### Computed volume per atom, Fermi velocity and density of states near the Fermi level for crystals of three elements

For 9 crystals of three elements, the volume per atom, Fermi velocity and density of states near the Fermi level were calculated with LDA. The calculations were performed with CP2K, and the results are collected in the table. Unlike the other columns, the mean atomic mass is not obtained from the calculations but from the formula of each crystal.

| crystal | structure | volume per atom (Å³) | mean Fermi velocity (×10⁵ m/s) | DOS within 0.2 eV of the Fermi level (states/eV per atom) | mean atomic mass (u) |
|---|---|---|---|---|---|
| MnCo2Si | Heusler | 10.47 | 5.389 | 0.3 | 50.2 |
| MgGaCu2 | I-4m2 | 13.53 | 9.099 | 0.3 | 55.3 |
| Co2SeS | P4mm | 15.62 | 2.241 | 1.1 | 57.2 |
| CuSbS2 | P3m1 | 21.03 | 4.038 | 0.6 | 62.4 |
| TiNi2Sn | Heusler | 13.29 | 3.118 | 0.6 | 71.0 |
| LaNi2Si | R-3m | 16.57 | 4.241 | 0.7 | 71.1 |
| TiTeSe | P3m1 | 22.99 | 3.820 | 0.4 | 84.8 |
| CuBiSe2 | R3m | 25.41 | 4.677 | 0.4 | 107.6 |
| ZnCdTe2 | R-3m | 24.44 | 6.049 | 0.5 | 108.2 |

The largest volume per atom in the table is found for CuBiSe2, at 25.41 Å³, and the smallest for MnCo2Si, at 10.47 Å³. The mean atomic masses and volumes per atom in the table are broadly correlated: crystals with a higher mean atomic mass mostly show a larger volume per atom. This trend is not followed by TiNi2Sn and Co2SeS. For TiNi2Sn, the mean atomic mass is 71.0 u and the volume per atom is 13.29 Å³, while for Co2SeS they are 57.2 u and 15.62 Å³. Thus the mean atomic mass of TiNi2Sn is higher, but its volume per atom is smaller. Among the crystals in the table, 3 contain selenium. Their mean volume per atom is 21.34 Å³, while that of the others is 16.55 Å³.